Unnamed-code calculations at the PBE level were carried out for 9 indium-doped crystals, and the resulting change in volume per atom and maximum gap near the Fermi level are tabulated below.

| crystal | crystal structure | defect | change in volume (%) | max. gap near the Fermi level (eV) |
|---|---|---|---|---|
| Si2GeO6 | C2 | In-doped, cell of 36 atoms | 4.031 | 3.86 |
| SrTiO3 | R3m | In-doped, cell of 35 atoms | 2.870 | 2.50 |
| MgZnO2 | Cmmm | In-doped, +1.6% biaxial strain in the (001) plane, cell of 32 atoms | 1.673 | 1.67 |
| SiGe3O8 | P2/m | In-doped, cell of 48 atoms | 3.656 | 1.60 |
| Mg2ZnCdO4 | Amm2 | In-doped, cell of 32 atoms | 0.406 | 1.42 |
| Si4SnC5 | I-4m2 | In-doped, cell of 50 atoms | 0.073 | 1.04 |
| PbSbClO2 | Cmcm | In-doped, cell of 30 atoms | −0.855 | 0.94 |
| MgZn5O6 | Cm | In-doped, cell of 36 atoms | 2.417 | 0.85 |
| ZrTiPb2O6 | Pmm2 | In-doped, cell of 30 atoms | 0.331 | 0.82 |

Among the crystals listed, In-doped Si2GeO6 has the largest change in volume per atom, at 4.031 %, and In-doped PbSbClO2 the smallest, at −0.855 %. The maximum gap near the Fermi level is mostly larger where the change in volume per atom is larger. Against this trend, the maximum gap near the Fermi level of In-doped MgZn5O6 (0.85 eV) is smaller than that of In-doped Mg2ZnCdO4 (1.42 eV), even though the change in volume per atom of In-doped MgZn5O6 (2.417 %) is larger than that of In-doped Mg2ZnCdO4 (0.406 %). Also inconsistent with the tendency are the values for In-doped ZrTiPb2O6 and In-doped PbSbClO2. The maximum gap near the Fermi level of In-doped ZrTiPb2O6 is smaller (0.82 eV against 0.94 eV), even though In-doped ZrTiPb2O6 has the larger change in volume per atom (0.331 % against −0.855 %).